### Worked example: volume per atom and density of crystals that contain silicon

We start from a table of 16 crystals that contain silicon. The columns give the volume per atom and density, which were obtained from PBE calculations run in the unnamed code. The mean atomic mass needs no calculation of the electronic structure. The formula is enough to give it.

```json
[
  {"crystal": "SiSn4 (F-43m)", "volume per atom (Å³)": 32.7, "density (g/cm³)": 5.1, "mean atomic mass (u)": 100.58},
  {"crystal": "Si2Sn5 (P6/mmm)", "volume per atom (Å³)": 48.0, "density (g/cm³)": 3.2, "mean atomic mass (u)": 92.82},
  {"crystal": "CsSi2 (fluorite)", "volume per atom (Å³)": 35.5, "density (g/cm³)": 2.9, "mean atomic mass (u)": 63.03},
  {"crystal": "SiGe3 (P6/mmm)", "volume per atom (Å³)": 18.3, "density (g/cm³)": 5.6, "mean atomic mass (u)": 61.49},
  {"crystal": "ZrRuSi4 (P6/mmm)", "volume per atom (Å³)": 14.9, "density (g/cm³)": 5.7, "mean atomic mass (u)": 50.77},
  {"crystal": "Si2Br (P6/mmm)", "volume per atom (Å³)": 22.8, "density (g/cm³)": 3.3, "mean atomic mass (u)": 45.36},
  {"crystal": "Ti5Si (P4/mmm)", "volume per atom (Å³)": 19.1, "density (g/cm³)": 3.9, "mean atomic mass (u)": 44.57},
  {"crystal": "Zn2Si3N (P4/mmm)", "volume per atom (Å³)": 18.1, "density (g/cm³)": 3.5, "mean atomic mass (u)": 38.17},
  {"crystal": "MoSi7 (Fm-3m)", "volume per atom (Å³)": 13.9, "density (g/cm³)": 4.4, "mean atomic mass (u)": 36.57},
  {"crystal": "CuSi3B (P4/mmm)", "volume per atom (Å³)": 13.0, "density (g/cm³)": 4.1, "mean atomic mass (u)": 31.72},
  {"crystal": "ScSi4O (P4/mmm)", "volume per atom (Å³)": 19.4, "density (g/cm³)": 2.5, "mean atomic mass (u)": 28.88},
  {"crystal": "Si2C (I-4m2)", "volume per atom (Å³)": 13.7, "density (g/cm³)": 2.8, "mean atomic mass (u)": 22.73},
  {"crystal": "SiO (zinc blende)", "volume per atom (Å³)": 14.4, "density (g/cm³)": 2.5, "mean atomic mass (u)": 22.04},
  {"crystal": "SiC (P-4)", "volume per atom (Å³)": 10.5, "density (g/cm³)": 3.2, "mean atomic mass (u)": 20.05},
  {"crystal": "SiC (Cmc2_1)", "volume per atom (Å³)": 10.5, "density (g/cm³)": 3.2, "mean atomic mass (u)": 20.05},
  {"crystal": "SiC2 (rutile)", "volume per atom (Å³)": 10.2, "density (g/cm³)": 2.8, "mean atomic mass (u)": 17.37}
]
```

In most rows, the volume per atom is larger when the mean atomic mass is higher. This is a tendency rather than a strict rule. An exception appears with ZrRuSi4 and ScSi4O. Although ZrRuSi4 has the higher mean atomic mass (50.77 u against 28.88 u), its volume per atom of 14.9 Å³ is smaller than the 19.4 Å³ of ScSi4O. Reading down the volume per atom column, Si2Sn5 has the largest value at 48.0 Å³, and SiC2 has the smallest at 10.2 Å³. Among the crystals, 4 contain carbon. Their volume per atom averages 11.2 Å³, and that of the other crystals averages 22.5 Å³.